**Table of bulk modulus, lattice parameter c and elastic constant C44: crystals of space group P-31m**

The table below lists the bulk modulus, lattice parameter c and elastic constant C44 of 7 crystals of space group P-31m, all calculated with PBEsol in VASP 6.6.1.

```json
[
  {"crystal": "Nb2PbO6", "bulk modulus (GPa)": 102.2, "c (Å)": 5.266, "C44 (GPa)": 38},
  {"crystal": "Ta2PbO6", "bulk modulus (GPa)": 104.1, "c (Å)": 5.282, "C44 (GPa)": 39},
  {"crystal": "PbAs2O6", "bulk modulus (GPa)": 124.4, "c (Å)": 5.477, "C44 (GPa)": 46},
  {"crystal": "NiSb2O6", "bulk modulus (GPa)": 147.3, "c (Å)": 4.376, "C44 (GPa)": 59},
  {"crystal": "NiAs2O6", "bulk modulus (GPa)": 171.7, "c (Å)": 4.387, "C44 (GPa)": 69},
  {"crystal": "NiP2O6", "bulk modulus (GPa)": 207.6, "c (Å)": 4.358, "C44 (GPa)": 88},
  {"crystal": "Al2MoO6", "bulk modulus (GPa)": 249.3, "c (Å)": 4.260, "C44 (GPa)": 211}
]
```

Ordering the table by bulk modulus yields precisely the order obtained by elastic constant C44. The elastic constant C44 falls monotonically along NiP2O6 88 GPa, NiAs2O6 69 GPa, NiSb2O6 59 GPa, in which only one element changes down the group.